Calculated defect formation energy and maximum atomic spin moment for point defects in crystals that contain scandium

Defect formation energy and maximum atomic spin moment of 11 point defects in crystals that contain scandium, from PBEsol calculations in VASP 6.6.1.

| crystal | crystal structure | defect | defect formation energy (eV) | max. spin moment of an atom (μB) |
|---|---|---|---|---|
| LaScFeBiO6 | R3 | F interstitial, cell of 31 atoms | -1.628 | 3.940 |
| ScFeO3 | R32 | O vacancy (next to 2 Fe and 2 Sc), cell of 39 atoms | 4.338 | 3.679 |
| ScAlIn2O6 | P-6m2 | Sc vacancy, cell of 39 atoms | 13.422 | 0.464 |
| ScInN2 | P3m1 | In vacancy, cell of 35 atoms | 6.734 | 0.435 |
| Y2ScAlO6 | R-3 | Y vacancy, cell of 39 atoms | 12.297 | 0.331 |
| LuSc2F9 | Cmmm | F vacancy (site 3 of 4), cell of 23 atoms | 6.569 | 0.217 |
| YScTa2O8 | P2 | Sc interstitial, cell of 25 atoms | 2.554 | 0.196 |
| ScAl2InN4 | I-4 | Sc vacancy, cell of 31 atoms | 9.082 | 0.161 |
| ScAlN2 | P3m1 | N vacancy (next to 1 Al and 3 Sc), cell of 35 atoms | 4.204 | 0.122 |
| ScAlBi2O6 | R3 | Al vacancy, cell of 39 atoms | 10.671 | 0.045 |
| ScN | zinc blende | N vacancy, cell of 31 atoms | 4.199 | 0.040 |

Defect formation energy shows no clear dependence on maximum atomic spin moment among these crystals.